**Mean nearest-neighbour distance and surface energy of films that contain sulfur: calculated values**

I ran PET-OMAD-S calculations in UPET for 9 films that contain sulfur, and the table gives their mean nearest-neighbour distance and surface energy.

| crystal | crystal structure | film | mean nearest-neighbour distance (Å) | surface energy (J/m²) |
|---|---|---|---|---|
| Pb5TeSe2S2(100) | I4mm | 4.3 Å | 2.811 | 0.23 |
| Pb3TeSeS(11-20) | P3m1 | 4.3 Å | 2.797 | 0.25 |
| Pb3SeS2(110) | I4/mmm | 6.0 Å | 2.708 | 0.17 |
| Rb2S3(100) | Cmc2_1 | 14.7 Å | 2.554 | 0.21 |
| Ge5Te3S2(010) | Cm | 6.0 Å | 2.529 | 0.48 |
| HfSnS4(100) | P2_1 | 18.6 Å | 2.468 | 0.50 |
| Zn2Cd3Se3S2(010) | Cm | 6.2 Å | 2.396 | 0.41 |
| ZnS(10-10) | wurtzite | 16.4 Å | 2.286 | 0.46 |
| GaInS3(010) | Cc | 10.0 Å | 2.271 | 0.60 |

Of the crystals in the table, Pb5TeSe2S2(100) has the largest mean nearest-neighbour distance, at 2.811 Å, and GaInS3(010) has the smallest mean nearest-neighbour distance, at 2.271 Å. Crystals with a higher surface energy mostly have a smaller mean nearest-neighbour distance. Pb5TeSe2S2(100) does not follow this: its surface energy is higher than that of Pb3SeS2(110) (0.23 J/m² against 0.17 J/m²), yet its mean nearest-neighbour distance is larger (2.811 Å against 2.708 Å).